Results for crystals of space group P6_3/mmc: density, maximum atomic spin moment, formation energy and mean nearest-neighbour distance

Calculated density, maximum atomic spin moment, formation energy and mean nearest-neighbour distance for 8 crystals of space group P6_3/mmc are given in the table. The calculations used PBEsol as implemented in VASP 6.6.1.

```
crystal  density (g/cm³)  max. spin moment of an atom (μB)  formation energy (eV/atom)  mean nearest-neighbour distance (Å)
CoCu3               9.30                              1.31                       0.187                                2.497
Mn3Sn               8.89                              1.65                       0.102                                2.494
TiFe2               7.47                              0.88                      −0.335                                2.425
TiCrN2              5.95                              1.65                      −1.109                                2.060
CsNiCl3             3.89                              1.41                      −1.258                                2.606
SmAgO2              7.05                              5.02                      −2.066                                2.092
LiSmO2              4.98                              5.01                      −2.620                                1.919
YMnO3               5.18                              3.63                      −2.722                                1.976
```

The largest maximum atomic spin moment in the table belongs to SmAgO2 (5.02 μB), and the smallest to TiFe2 (0.88 μB). There is a general tendency for the formation energy to be lower in crystals whose maximum atomic spin moment is larger, with some departures. An exception is SmAgO2: its maximum atomic spin moment (5.02 μB) is larger than that of YMnO3 (3.63 μB), yet its formation energy (−2.066 eV/atom) is higher than that of YMnO3 (−2.722 eV/atom).